Here we compare 9 crystals that contain antimony. For each, the table gives the Young's modulus and elastic constant C44. These were calculated with PET-OMAD-S, using UPET 0.3.1. Not every crystal in this list is known to be makeable. Calculations of this kind do not settle that. A few exist only on paper.

| crystal | Young's modulus (GPa) | C44 (GPa) |
|---|---|---|
| YOs4Sb12 (Im-3) | 115 | 32.82 |
| Al3GaSb2As2 (R3m) | 77 | 27.77 |
| Li2PdSb (F-43m) | 72 | 57.91 |
| AuSbTeSe (R3m) | 61 | 29.17 |
| Ga2InBiSb2 (P3m1) | 54 | 18.64 |
| In8Sb4As3P (P3m1) | 53 | 17.86 |
| In3SbPN (P3m1) | 53 | 18.56 |
| GaHgSbTe (R3m) | 48 | 17.07 |
| Na3Sb (Fm-3m) | 28 | 24.94 |

Li2PdSb has the highest elastic constant C44 here, 57.91 GPa. GaHgSbTe has the lowest, 17.07 GPa. Crystals with a higher Young's modulus mostly have a higher elastic constant C44 as well. This is a tendency, not a strict rule. Compare In8Sb4As3P with Na3Sb. The Young's modulus of In8Sb4As3P is higher, 53 GPa against 28 GPa. But the elastic constant C44 of In8Sb4As3P is lower, 17.86 GPa against 24.94 GPa. Split the table into two groups. The 3 crystals that contain indium average 18.35 GPa in elastic constant C44. The rest average 31.61 GPa.